**Calculated distance to the site's neighbours, maximum gap near the Fermi level and change in volume per atom of lead-doped crystals**

For a first look at lead-doped crystals, the table shows the distance to the site's neighbours, maximum gap near the Fermi level and change in volume per atom of 9 of them, as calculated with r2SCAN+rVV10 in the unnamed plane-wave code.

| crystal | crystal structure | defect | mean distance to neighbours (Å) | max. gap near the Fermi level (eV) | change in volume (%) |
|---|---|---|---|---|---|
| GeBi4Te7 | P-3m1 | Pb-doped, cell of 36 atoms | 3.2108 | 0.6 | -0.6 |
| ZnTe | wurtzite | Pb-doped, cell of 36 atoms | 3.0365 | 1.3 | 3.0 |
| BaCaTi2O6 | Amm2 | Pb-doped, cell of 40 atoms | 2.8129 | 2.6 | -1.5 |
| ZnS | P6_3mc | Pb-doped, cell of 32 atoms | 2.7136 | 1.5 | 3.8 |
| BaYCuS3 | Cmcm | Pb-doped, cell of 36 atoms | 2.7075 | 1.3 | 3.2 |
| HgO | P3_221 | Pb-doped, cell of 24 atoms | 2.4440 | 1.2 | 0.4 |
| GaCuSiO4 | Cc | Pb-doped, cell of 42 atoms | 2.3623 | 0.8 | 3.9 |
| RbScO2 | P6_3/mmc | Pb-doped, −4.5% biaxial strain in the (0001) plane, cell of 32 atoms | 2.2874 | 1.8 | 0.9 |
| ScGa2InO6 | P-3m1 | Pb-doped, cell of 30 atoms | 2.1886 | 1.3 | 5.0 |

If you compare the maximum gap near the Fermi level with the change in volume per atom, no clear pattern shows up in this table. Of all the crystals in the table, Pb-doped BaCaTi2O6 has the largest maximum gap near the Fermi level, 2.6 eV, and Pb-doped GeBi4Te7 has the smallest, 0.6 eV.